Density and shear modulus of crystals of space group P4/mmm that contain sulfur

Calculations with PET-MAD-S 1.6, run in UPET 0.3.1, provide the density and shear modulus of the 6 crystals of space group P4/mmm that contain sulfur listed below.

| crystal | density (g/cm³) | shear modulus (GPa) |
|---|---|---|
| Lu2SeS | 9.22 | 43.2 |
| MgHgS2 | 6.09 | 33.0 |
| WMoS6 | 3.87 | 33.6 |
| LaSc2S4I | 3.24 | 8.3 |
| LaSc2S4Br | 3.05 | 15.3 |
| LaSc2S4Cl | 2.82 | 16.4 |

A higher density is usually accompanied by a higher shear modulus in this table. An exception is LaSc2S4I compared with LaSc2S4Cl. Its density is higher: 3.24 g/cm³ versus 2.82 g/cm³. Its shear modulus is lower: 8.3 GPa versus 16.4 GPa. The extremes of the density in this set are Lu2SeS, at 9.22 g/cm³, and LaSc2S4Cl, at 2.82 g/cm³, the former being the highest and the latter the lowest.